# Band gaps of selected crystals of space group Pm that contain oxygen

The following table summarizes calculated band gaps for 10 crystals of space group Pm that contain oxygen. The calculations employed PW91 as implemented in SIESTA. The geometries used here were obtained from an earlier relaxation with PBE. Unlike the other columns, the mean atomic mass is determined by the formula alone and not by the calculations. With PW91, calculated band gaps typically fall below those obtained experimentally. It should be borne in mind that such calculations do not indicate whether every crystal listed can be made. Some are known only on paper.

```
crystal        band gap (eV)  mean atomic mass (u)
LaLu2YO6                 3.5                 67.38
LaLu2BiO6                3.1                 79.38
HfTi3O8                  2.8                 37.51
HfSn3O8                  2.1                 55.22
Ba4ZnCd3Se4O4            0.6                 83.24
Ba4Zn3CdSe4O4            0.6                 77.36
Ba2ZnCdSe2O2             0.5                 80.30
BaCdSeO                  0.5                 86.18
HfV3O8                   0.0                 38.28
CdNi3Ge4O8               0.0                 44.19
```

LaLu2BiO6 and Ba2ZnCdSe2O2 are almost identical in mean atomic mass, with 79.38 u and 80.30 u, but differ markedly in band gap: 3.1 eV against 0.5 eV. No consistent trend connects the mean atomic mass with the band gap in the present data. Crystals that contain cadmium, 5 in number, show a mean band gap of 0.4 eV, whereas the others show a mean of 2.3 eV.